# Films that contain germanium compared by density of states near the Fermi level, work function and surface energy

This table holds density of states near the Fermi level, work function and surface energy for 10 films that contain germanium. The values come from PBEsol calculations run in the unnamed code.

\begin{tabular}{lrrrrr}
\hline
crystal & crystal structure & film & DOS within 0.2 eV of the Fermi level (states/eV per atom) & work function (eV) & surface energy (J/m²) \\
\hline
ZrTiSi2Ge2(100) & C2 & 4.4 Å & 0.6 & 4.162 & 1.5 \\
LaTiGe2(001) & Cmcm & 8.3 Å & 1.1 & 3.455 & 1.4 \\
RhGe(001) & P2\_13 & 12.1 Å & 0.5 & 4.586 & 1.4 \\
Ti2Si3Ge(100) & C2 & 6.3 Å & 0.6 & 4.276 & 2.0 \\
Ni6Ge2P(10-10) & P-62m & 10.6 Å & 0.4 & 4.868 & 1.9 \\
ThCu2Ge2(100) & I4/mmm & 4.1 Å & 0.6 & 4.243 & 1.6 \\
TiSiGe(001) & P2/c & 6.0 Å & 0.7 & 4.705 & 1.9 \\
MoGeO2(11-20) & R-3m & 8.4 Å & 0.3 & 3.783 & 1.2 \\
Sc5GeTe4(100) & I4/m & 9.1 Å & 0.6 & 3.394 & 0.9 \\
Sr2LiGe3(010) & Pnnm & 11.7 Å & 0.2 & 2.500 & 0.4 \\
\hline
\end{tabular}

In most pairs, the crystal with the higher surface energy also has the larger work function. An exception appears with ThCu2Ge2(100) (surface energy 1.6 J/m², work function 4.243 eV) and RhGe(001) (surface energy 1.4 J/m², work function 4.586 eV): the crystal with the higher surface energy, ThCu2Ge2(100), has the smaller work function. For the work function, the two ends of the table are Sr2LiGe3(010) at 2.500 eV and Ni6Ge2P(10-10) at 4.868 eV.